### Calculated effective electron mass and shear modulus of crystals that contain gold

This section collects the effective electron mass and shear modulus of 7 crystals that contain gold. Every value was obtained from PBEsol calculations carried out in VASP.

```
crystal	structure	electron mass (mₑ)	shear modulus (GPa)
Al2CuAuSe4	I-4	0.1	21.72
LiAuO	Cmme	0.5	10.53
Na3AuO	Pm-3m	0.2	21.65
TaAu3Te2Se2	Cmm2	0.2	17.86
InAuS2	R-3m	0.2	14.93
Au2Se	Pn-3m	0.3	1.88
K5NaAu2O2	I4/mmm	0.3	13.81
```

At 21.72 GPa, the shear modulus of Al2CuAuSe4 is highest among these crystals, and at 1.88 GPa, that of Au2Se is lowest. Sorting the crystals by shear modulus reveals a general tendency for the effective electron mass to be smaller where the shear modulus is higher. A counterexample is provided by LiAuO, whose shear modulus of 10.53 GPa is higher than the 1.88 GPa of Au2Se, while its effective electron mass of 0.5 mₑ is larger than that of Au2Se, which is 0.3 mₑ.